This section treats 6 titanium-doped crystals that contain cobalt. The table gives their change in volume per atom and density of states near the Fermi level, each computed with PBEsol in VASP 6.6.1.

| crystal | crystal structure | defect | change in volume (%) | DOS within 0.4 eV of the Fermi level (states/eV per atom) |
|---|---|---|---|---|
| TaNbCo6 | P4/mmm | Ti-doped, cell of 32 atoms | -0.65 | 1.096 |
| Lu2Al8Co | P4/mmm | Ti-doped, cell of 33 atoms | -1.89 | 0.327 |
| TaCo6Mo | P4/mmm | Ti-doped, cell of 32 atoms | -0.69 | 0.957 |
| TaNbCo4 | F-43m | Ti-doped, cell of 24 atoms | -0.48 | 1.449 |
| TaCo3Ni3Mo | Amm2 | Ti-doped, cell of 32 atoms | -0.62 | 0.791 |
| NbCo2 | cubic Laves | Ti-doped, cell of 24 atoms | -0.52 | 1.490 |

- The change in volume per atom spans a range from -1.89 % for Ti-doped Lu2Al8Co to -0.48 % for Ti-doped TaNbCo4.
- On the whole, the change in volume per atom grows with the density of states near the Fermi level, although the trend admits exceptions.
- One exception concerns Ti-doped TaNbCo6 and Ti-doped TaCo3Ni3Mo: Ti-doped TaNbCo6 has the higher density of states near the Fermi level, 1.096 states/eV per atom compared with 0.791 states/eV per atom, but its change in volume per atom, -0.65 %, is smaller than the -0.62 % of Ti-doped TaCo3Ni3Mo.
- Averaged over the 3 crystals that contain niobium, the change in volume per atom is -0.55 %. For the rest of the table it is -1.07 %.